### Table of defect formation energy, maximum shift of a host atom, density of states near the Fermi level and outward shift of the neighbours for point defects in crystals that contain tellurium

This table covers defect formation energy, maximum shift of a host atom, density of states near the Fermi level and outward shift of the neighbours for 10 point defects in crystals that contain tellurium. The numbers come from calculations. They were run in VASP with PBE+D3(BJ).

```
crystal	crystal structure	defect	defect formation energy (eV)	max. shift of a host atom (Å)	DOS within 0.4 eV of the Fermi level (states/eV per atom)	mean outward shift of neighbours (Å)
ZrSnTe4	P3m1	Zr vacancy, cell of 23 atoms	4.059	1.25	0.45	-0.14
CuTe	Pmmn	Cu vacancy, cell of 31 atoms	0.367	0.17	0.40	-0.09
W3MoTe8	Pm	Te vacancy (site 4 of 8), cell of 23 atoms	3.087	0.26	0.40	-0.06
Pt2TeS3	P3m1	S-on-Te antisite, cell of 24 atoms	-0.458	0.16	0.22	-0.06
ScSbTeSe2	R3m	Se-on-Te antisite (next to 3 Sb), cell of 30 atoms	-0.269	0.04	0.18	-0.04
HfTiTe2Se2	P3m1	Se vacancy (next to 3 Hf), cell of 23 atoms	3.922	0.05	0.49	-0.01
TiTaTe4	P-3m1	Te vacancy (next to 3 Ti), cell of 23 atoms	2.940	0.08	0.70	0.08
Pt2Te3	R-3m	Te-on-Pt antisite (next to 3 Pt and 3 Te), cell of 30 atoms	1.834	0.30	0.40	0.18
ZrTe2	CdI2 type	Te vacancy, −0.75% biaxial strain in the (0001) plane, cell of 26 atoms	1.540	0.25	0.45	0.25
P4Te3	R-3m	Te-on-P antisite (3-fold site), cell of 28 atoms	0.417	0.44	0.32	0.27
```

There is a trend here. Where the defect formation energy is higher, the density of states near the Fermi level is mostly higher as well. An exception is the Zr vacancy in ZrSnTe4 compared with the Te vacancy in TiTaTe4. Its defect formation energy is higher: 4.059 eV versus 2.940 eV. Its density of states near the Fermi level is lower: 0.45 states/eV per atom versus 0.70 states/eV per atom. The defect energies are for neutral defects. The reference for exchanged atoms is the pure elements.